### Elastic constant C11 and elastic constant C12 of crystals that contain mercury

The table below lists the elastic constant C11 and elastic constant C12 of 6 crystals that contain mercury, calculated with MACE-MPA-0 in MACE 0.3.16.

```
crystal    structure  C11 (GPa)  C12 (GPa)
BaCaHg2O4     P4/mmm      186.7     137.92
Mg4HgO5         R-3m      261.9      86.74
HgSiPN          P3m1      133.2      76.69
HgSnTeS          R3m       49.2      53.44
MgHgS2           R3m       83.8      42.99
Be2HgS3       P6_3mc      102.8      42.57
```

The elastic constant C11 is highest for Mg4HgO5, where it reaches 261.9 GPa, and lowest for HgSnTeS, where it comes to 49.2 GPa. On the whole, crystals with a higher elastic constant C11 also tend to have a higher elastic constant C12, although the trend is not without exceptions. Be2HgS3 is one case that doesn't fit. Its elastic constant C11 of 102.8 GPa is higher than the 49.2 GPa of HgSnTeS. Its elastic constant C12 of 42.57 GPa is lower than the 53.44 GPa of HgSnTeS. If we separate out the 3 crystals that contain sulfur, their mean elastic constant C11 comes to 78.6 GPa, compared with 193.9 GPa for the others.